We calculated the degree of spin polarisation near the Fermi level, formation energy and net spin moment per atom of 8 crystals that contain manganese. The method was PBE. The calculations ran in SIESTA. The column with the mean atomic mass needs no calculation. The formula determines it.

| crystal | degree of spin polarisation (%) | formation energy (eV/atom) | mean atomic mass (u) | net moment per atom (μB) |
|---|---|---|---|---|
| MnCoNi3Pt3 (P-4m2) | 60 | -0.176 | 109 | 1.1 |
| MnCoNiSi (F-43m) | 47 | -0.389 | 50 | 1.2 |
| MnFePt6 (P4/mmm) | 4 | -0.307 | 160 | 1.1 |
| SrCaMn2Bi4 (P4mm) | 30 | -0.295 | 134 | 1.0 |
| MnSnSe3 (R3) | 16 | -0.408 | 82 | 0.7 |
| MnFe3 (Cmmm) | 47 | 0.046 | 56 | 1.9 |
| MnFeNiPd (Pmmm) | 61 | -0.030 | 69 | 1.9 |
| MnFe3CoPd3 (P-4m2) | 51 | -0.043 | 75 | 1.9 |

Crystals with a larger net spin moment per atom mostly have a higher formation energy as well. The tendency does not hold for MnCoNiSi and SrCaMn2Bi4. The net spin moment per atom of MnCoNiSi is 1.2 μB, that of SrCaMn2Bi4 is 1.0 μB. The formation energy of MnCoNiSi is -0.389 eV/atom, that of SrCaMn2Bi4 is -0.295 eV/atom, so it is lower for MnCoNiSi.